For this exercise we computed the mean nearest-neighbour distance and Fermi velocity of 6 crystals of space group Pmmn with PBE, using CP2K 2026.2, and collected the results in the following table.

| crystal | mean nearest-neighbour distance (Å) | mean Fermi velocity (×10⁵ m/s) |
|---|---|---|
| CoSi | 2.347 | 3.1 |
| AlAg | 2.726 | 9.6 |
| AgAu | 2.917 | 11.0 |
| AlNi | 2.466 | 4.3 |
| CuAu | 2.666 | 10.2 |
| NiGe | 2.385 | 5.5 |

Crystals with a higher Fermi velocity tend to have a larger mean nearest-neighbour distance as well. You can see an exception in CuAu and AlAg: CuAu has the higher Fermi velocity of the two, 10.2 ×10⁵ m/s compared with 9.6 ×10⁵ m/s, and still its mean nearest-neighbour distance (2.666 Å) is smaller than that of AlAg (2.726 Å). The mean nearest-neighbour distance is largest for AgAu, at 2.917 Å, and smallest for CoSi, at 2.347 Å.